Calculations with MACE at the MACE-MPA-0+D3(BJ) level have now been completed for 9 crystals of space group Cm that contain arsenic, and the table gives their Young's modulus, volume per atom and density. Mean atomic masses were taken from the formulas, not from the calculations.

```
crystal       Young's modulus (GPa)  mean atomic mass (u)  volume per atom (Å³)  density (g/cm³)
AlGa5As6                         95                 68.76                  22.8            5.000
Ga3In2As5                        68                 81.34                  25.2            5.369
Sb4AsTe4Br                       35                115.23                  30.6            6.261
Al2GaIn2As5                      72                 72.79                  24.9            4.852
Ge2AsP                           72                 62.79                  21.9            4.764
Al5GaAs4P2                      101                 47.19                  21.8            3.590
Al2InSbAs2                       71                 73.40                  26.3            4.638
Ga3In3Sb4As2                     56                 99.21                  29.5            5.579
Al2In3As5                        66                 77.30                  26.0            4.932
```

In general, the mean atomic mass is lower where the Young's modulus is higher, with some exceptions. The trend does not hold for AlGa5As6 and Ge2AsP. Although AlGa5As6 has the higher Young's modulus (95 GPa against 72 GPa), its mean atomic mass is higher: 68.76 u against 62.79 u. The highest Young's modulus in the table belongs to Al5GaAs4P2, at 101 GPa, and the lowest to Sb4AsTe4Br, at 35 GPa. Of the crystals listed, 3 contain antimony. Their mean Young's modulus is 54 GPa, while the remaining ones average 79 GPa.